# Computed formation energies of crystals that contain tantalum

Computed values of the formation energies are given for 8 crystals that contain tantalum. We used RPA@r2SCAN within VASP 6.6.1. Before computing these properties, we relaxed each structure with r2SCAN. The mean atomic mass follows from the composition. It is not an output of the calculations.

```
crystal	mean atomic mass (u)	formation energy (eV/atom)
Ca2TaAlO6 (Fm-3m)	38	-3.323
TaGaO4 (C2/m)	52	-2.640
TaNbN2 (Pbcm)	75	-1.197
Ta3VB4 (Cm)	80	-0.828
Ta2WMoN4 (Amm2)	87	-0.734
TaO (rock salt)	98	-1.027
TaPd (P4/nmm)	144	-0.393
TaPd (R-3m)	144	-0.143
```

A higher mean atomic mass usually goes with a higher formation energy in this set. An exception appears for TaO and Ta3VB4. Their mean atomic masses are 98 u and 80 u, so the mean atomic mass of TaO is higher. Their formation energies are -1.027 eV/atom and -0.828 eV/atom, so the formation energy of TaO is lower. The 3 crystals that contain oxygen have a mean formation energy of -2.330 eV/atom. The remaining crystals average -0.659 eV/atom.